# Calculated defect formation energy and density of states near the Fermi level for point defects in crystals that contain zirconium

Here are 9 point defects in crystals that contain zirconium, and for each one we've got the defect formation energy and density of states near the Fermi level, computed with PBEsol using Quantum ESPRESSO 7.5.

```
crystal     crystal structure                                      defect  defect formation energy (eV)  DOS within 0.4 eV of the Fermi level (states/eV per atom)
ZrHfC2                 P4/mmm         Zr-on-Hf antisite, cell of 32 atoms                          0.16                                                       0.15
ZrTaC2                   R-3m                 C vacancy, cell of 27 atoms                          0.78                                                       0.26
ZrHf4N5                   R3m  Hf vacancy (site 3 of 4), cell of 29 atoms                          3.30                                                       0.30
ZrHfTiN3                 P3m1                Hf vacancy, cell of 23 atoms                          3.33                                                       0.31
ZrPt4MoSi6                 Pm  Pt vacancy (site 1 of 4), cell of 23 atoms                          3.03                                                       0.32
ZrCuSiAs               P4/nmm         Zr-on-Si antisite, cell of 32 atoms                          2.90                                                       0.36
ZrSi                     Cmcm           Zr interstitial, cell of 25 atoms                          9.15                                                       0.45
Zr2AlN               P6_3/mmc                Al vacancy, cell of 31 atoms                          3.09                                                       0.47
Zr3Hf2Pb                P-6m2           Zr interstitial, cell of 25 atoms                          3.93                                                       0.92
```

Of all the crystals listed, the Zr interstitial in Zr3Hf2Pb comes out with the highest density of states near the Fermi level, 0.92 states/eV per atom, while the Zr-on-Hf antisite in ZrHfC2 has the lowest, 0.15 states/eV per atom. Roughly speaking, crystals with a higher defect formation energy tend to have a higher density of states near the Fermi level too. The Hf vacancy in ZrHf4N5 and the Zr-on-Si antisite in ZrCuSiAs don't follow the trend. The defect formation energy of the Hf vacancy in ZrHf4N5 is 3.30 eV, that of the Zr-on-Si antisite in ZrCuSiAs 2.90 eV, yet the Hf vacancy in ZrHf4N5 has the lower density of states near the Fermi level: 0.30 states/eV per atom against 0.36 states/eV per atom.